### Crystals that contain nitrogen: density of states near the Fermi level, volume per atom and density

For 6 crystals that contain nitrogen, the table gives the density of states near the Fermi level, volume per atom and density. These are calculated values, obtained with HSE12 in the unnamed code.

| crystal | structure | DOS within 0.2 eV of the Fermi level (states/eV per atom) | volume per atom (Å³) | density (g/cm³) |
|---|---|---|---|---|
| Ta2VN3 | R32 | 0.02 | 9.9 | 12.683 |
| NbN | WC type | 0.02 | 10.6 | 8.362 |
| Ta2N | P-31m | 0.23 | 13.2 | 15.812 |
| MoN | P6_3/mmc | 0.25 | 9.7 | 9.392 |
| VMo2N3 | R32 | 0.37 | 9.3 | 8.483 |
| VW2N3 | R32 | 0.39 | 9.4 | 13.507 |

On the whole, the volume per atom is smaller where the density of states near the Fermi level is higher, although this is a tendency and not a strict rule. One exception: Ta2N has a higher density of states near the Fermi level than Ta2VN3 (0.23 states/eV per atom against 0.02 states/eV per atom), while its volume per atom is larger (13.2 Å³ against 9.9 Å³).